The table below lists 16 crystals that contain nitrogen with their Young's modulus, density and elastic constant C11, all calculated with PBEsol in the unnamed code.

```
crystal             Young's modulus (GPa)  density (g/cm³)  C11 (GPa)
Li5MoP2N (P4/mmm)                  140.52            3.102      131.3
Ga3InAs2N2 (P3m1)                   97.87            5.920      135.8
Hf3Si3N8 (P-6)                     109.72            6.481      213.2
Zr2SiN3 (P-3m1)                    324.22            6.707      369.4
YScN2 (P4/mmm)                     338.07            5.236      372.4
TaV2N3 (P-6m2)                     626.78            9.794      650.1
ZrHfNb2N4 (I-4m2)                  373.58            9.619      657.9
AlIn5N6 (P3m1)                     152.97            6.480      222.5
TaW2N3 (P-62m)                     516.09           15.968      686.6
TaWMo2N2 (P4mm)                    430.75           13.553      563.3
MgZr2BrN3 (P4/mmm)                 177.58            5.521      346.8
MgTiN2 (P3m1)                       93.21            3.855      311.8
Ti6NO (P-31c)                      236.70            4.954      282.7
TiMo2N (P4/nmm)                    327.25            8.411      449.3
Si3N4 (P31c)                       328.44            3.163      403.3
TaNb2CN2 (P-6m2)                   511.21           10.388      587.9
```

There is a tendency for the elastic constant C11 to be higher where the density is higher. An exception to this is Hf3Si3N8 compared with Si3N4. Its density is higher (6.481 g/cm³ against 3.163 g/cm³), and still its elastic constant C11 (213.2 GPa) is lower than that of Si3N4 (403.3 GPa). The same happens with Ga3InAs2N2 and MgTiN2. Although Ga3InAs2N2 has the higher density, 5.920 g/cm³ against 3.855 g/cm³, its elastic constant C11 of 135.8 GPa is lower than that of MgTiN2, which is 311.8 GPa. Li5MoP2N and Si3N4 have nearly the same density (3.102 g/cm³ and 3.163 g/cm³), but clearly different elastic constants C11: 131.3 GPa and 403.3 GPa.